## Computed density, volume per atom and minimum direct gap of crystals that contain potassium

For 15 crystals that contain potassium, the density, volume per atom and minimum direct gap listed in the table are results of calculations carried out with VASP at the PBE level. The mean atomic mass requires no calculation, since it is fixed by the formula of each crystal.

```json
[
  {"crystal": "K4NaCl5", "structure": "I4/m", "density (g/cm³)": 1.933, "mean atomic mass (u)": 35.7, "volume per atom (Å³)": 30.634, "minimum direct gap (eV)": 5.0},
  {"crystal": "CsKCl2", "structure": "Cmcm", "density (g/cm³)": 2.682, "mean atomic mass (u)": 60.7, "volume per atom (Å³)": 37.601, "minimum direct gap (eV)": 4.5},
  {"crystal": "KNaNb2O6", "structure": "R3", "density (g/cm³)": 3.942, "mean atomic mass (u)": 34.4, "volume per atom (Å³)": 14.486, "minimum direct gap (eV)": 4.0},
  {"crystal": "KLaHf2O6", "structure": "Pmm2", "density (g/cm³)": 7.425, "mean atomic mass (u)": 63.1, "volume per atom (Å³)": 14.111, "minimum direct gap (eV)": 3.8},
  {"crystal": "K3As5O9", "structure": "P31m", "density (g/cm³)": 2.880, "mean atomic mass (u)": 37.4, "volume per atom (Å³)": 21.564, "minimum direct gap (eV)": 3.1},
  {"crystal": "KTaAlBiO6", "structure": "P4mm", "density (g/cm³)": 7.460, "mean atomic mass (u)": 55.2, "volume per atom (Å³)": 12.287, "minimum direct gap (eV)": 2.9},
  {"crystal": "KNbO3", "structure": "P4mm", "density (g/cm³)": 4.453, "mean atomic mass (u)": 36.0, "volume per atom (Å³)": 13.425, "minimum direct gap (eV)": 2.5},
  {"crystal": "K2SnCl6", "structure": "Fm-3m", "density (g/cm³)": 2.537, "mean atomic mass (u)": 45.5, "volume per atom (Å³)": 29.791, "minimum direct gap (eV)": 2.5},
  {"crystal": "KScBr4", "structure": "Cmmm", "density (g/cm³)": 3.030, "mean atomic mass (u)": 67.3, "volume per atom (Å³)": 36.866, "minimum direct gap (eV)": 2.4},
  {"crystal": "K2TaNbO6", "structure": "P4mm", "density (g/cm³)": 5.625, "mean atomic mass (u)": 44.8, "volume per atom (Å³)": 13.226, "minimum direct gap (eV)": 2.4},
  {"crystal": "KLuTeSe", "structure": "Pmm2", "density (g/cm³)": 4.100, "mean atomic mass (u)": 105.2, "volume per atom (Å³)": 42.589, "minimum direct gap (eV)": 1.8},
  {"crystal": "KRhO2", "structure": "R-3m", "density (g/cm³)": 5.559, "mean atomic mass (u)": 43.5, "volume per atom (Å³)": 12.995, "minimum direct gap (eV)": 1.6},
  {"crystal": "KScTeS", "structure": "R3m", "density (g/cm³)": 3.638, "mean atomic mass (u)": 60.9, "volume per atom (Å³)": 27.812, "minimum direct gap (eV)": 1.3},
  {"crystal": "KAgH2O2", "structure": "Pm", "density (g/cm³)": 3.471, "mean atomic mass (u)": 30.2, "volume per atom (Å³)": 14.430, "minimum direct gap (eV)": 1.2},
  {"crystal": "KTlO2", "structure": "R-3m", "density (g/cm³)": 6.954, "mean atomic mass (u)": 68.9, "volume per atom (Å³)": 16.446, "minimum direct gap (eV)": 1.0}
]
```

The density spans the range from 1.933 g/cm³ for K4NaCl5 to 7.460 g/cm³ for KTaAlBiO6. In most of these crystals a larger volume per atom is matched by a lower density, although this holds as a tendency rather than a rule. A counterexample is provided by KLuTeSe, whose volume per atom is larger than that of K3As5O9 (42.589 Å³ against 21.564 Å³) while its density is higher (4.100 g/cm³ against 2.880 g/cm³). The atoms of KLuTeSe occupy more room than those of K3As5O9, yet KLuTeSe is the denser crystal. The explanation lies in the mean atomic mass, which is 105.2 u for KLuTeSe and only 37.4 u for K3As5O9. Those 3 crystals in the table that contain chlorine show a mean density of 2.384 g/cm³, the rest one of 4.878 g/cm³.